**Elastic constant C13 and elastic constant C44 computed for crystals of space group P4/mmm**

For 11 crystals of space group P4/mmm I have put together the elastic constant C13 and elastic constant C44 below. None of these numbers are measured. They come from SevenNet-0 calculations run in SevenNet 0.13.0.

```
crystal,C13 (GPa),C44 (GPa)
HfTa2NbMo4,181.0,22.67
Ta4CoRu,157.4,7.26
Mg2ZrTiO6,100.9,37.04
TiTaPb2O6,101.9,53.98
TiNbAl2Ru4,181.9,63.47
TiCrPb2O6,127.8,73.17
Ta5RuW4,227.6,45.82
YScN2,121.5,101.99
AlAuPd6,142.1,53.25
SrCa6Si,13.4,7.71
TiAl2Ag,79.6,29.12
```

In this table the elastic constant C44 and the elastic constant C13 show no clear relation to each other. Among the 3 crystals that contain ruthenium, the elastic constant C13 averages 189.0 GPa, while the other crystals average 108.5 GPa. The elastic constant C13 ranges from 13.4 GPa for SrCa6Si up to 227.6 GPa for Ta5RuW4.